We calculated the volume per atom, formation energy and density of states near the Fermi level of 9 crystals that contain silicon with r2SCAN, using the unnamed plane-wave code. The table shows the results. The column for mean atomic mass follows from the formula of each crystal and does not depend on the calculations.

```
crystal	structure	volume per atom (Å³)	mean atomic mass (u)	formation energy (eV/atom)	DOS within 0.2 eV of the Fermi level (states/eV per atom)
Pt2Si	P-62m	14.566	139.4	-0.648	0.197
SiSnPb8	Cm	38.695	180.4	0.218	0.213
Co2PdSi6	P-3m1	13.525	43.6	-0.337	0.233
Zr2V2SiGe	P4mm	16.576	64.2	-0.786	0.432
Y2NiSiS6	P4/mmm	18.488	45.7	-1.012	0.320
TiTa3Si2	Fmm2	15.834	107.8	-0.653	0.575
VCo2Si6	P-3m1	13.423	37.5	-0.287	0.337
TiTa2Si6	C222	14.256	64.3	-0.498	0.228
VSi2	P6_422	12.492	35.7	-0.465	0.542
```

As a tendency, the volume per atom increases with the mean atomic mass, so crystals with a higher mean atomic mass mostly show a larger volume per atom. An exception is Pt2Si, whose mean atomic mass of 139.4 u is higher than that of Y2NiSiS6 (45.7 u), while its volume per atom, 14.566 Å³, is smaller than that of Y2NiSiS6, 18.488 Å³. The volume per atom of SiSnPb8, 38.695 Å³, is the largest value in the table, and that of VSi2, 12.492 Å³, is the smallest.